**Summary of elastic constant C13 and Debye temperature in crystals of three elements**

Using SevenNet with SevenNet-0, we computed the elastic constant C13 and Debye temperature of 16 crystals of three elements. The table summarizes the results.

```
crystal           C13 (GPa)  elastic Debye temperature (K)
Tl2PBr (P4/mmm)        48.4                          107.9
KVS2 (R3m)             32.2                          326.4
AlCoAu (P3m1)         106.9                          269.6
MgSiN2 (I-42d)        148.9                          796.8
CdCo2Si (P4/mmm)      123.8                          374.4
LaAuSi (I4_1md)        79.2                          182.9
Ti3Nb2N5 (R-3m)       234.3                          592.4
BeNiPt2 (P4/mmm)      229.1                          265.7
ZnCdO2 (P3m1)          85.9                          283.7
Zr6C5N (P-3m1)        156.2                          644.2
MnCoO3 (R-3)           89.3                          460.9
AlInO3 (R-3c)          83.9                          480.6
BSbO4 (P3_121)         24.4                          344.2
Ce2YO3 (P-3m1)        136.3                          380.5
NbAlRu2 (P4/mmm)      197.0                          323.6
Li3SbO4 (I4/mmm)       38.3                          606.3
```

Of all entries, Ti3Nb2N5 has the highest elastic constant C13, at 234.3 GPa, and BSbO4 the lowest, at 24.4 GPa. Comparing Debye temperature with elastic constant C13 across the table reveals no clear pattern. The 3 crystals that contain nitrogen have a mean elastic constant C13 of 179.8 GPa, the others 98.1 GPa. With almost equal Debye temperatures, 269.6 K for AlCoAu and 265.7 K for BeNiPt2, the two still differ clearly in elastic constant C13: 106.9 GPa against 229.1 GPa.